A table of elastic constant C13, density of states near the Fermi level, elastic constant C12 and elastic constant C33 for crystals that contain phosphorus

Here we look at 8 crystals that contain phosphorus. For each one, the elastic constant C13, density of states near the Fermi level, elastic constant C12 and elastic constant C33 were calculated with PBE, using VASP 6.6.1.

```
crystal,structure,C13 (GPa),DOS within 0.2 eV of the Fermi level (states/eV per atom),C12 (GPa),C33 (GPa)
ReMoP2,P-3m1,186.65,0.48,148.6,458
Al2PN,R-3m,92.52,0.21,125.9,311
Al2Ga2PN3,P3m1,74.92,0.05,86.3,279
In4AsP2N,R3m,39.49,0.09,44.2,122
AlP,R-3m,33.09,0.44,44.2,172
Mg2PbP2,P-4m2,34.03,0.43,41.8,115
Li2PbPN,P4/mmm,28.49,0.52,40.8,132
Ga2InSbP2,P3m1,27.82,0.15,34.6,120
```

The highest density of states near the Fermi level in this table is that of Li2PbPN, 0.52 states/eV per atom, while the lowest is that of Al2Ga2PN3, 0.05 states/eV per atom. Sorting the table by density of states near the Fermi level does not put the elastic constant C33 into any recognisable order.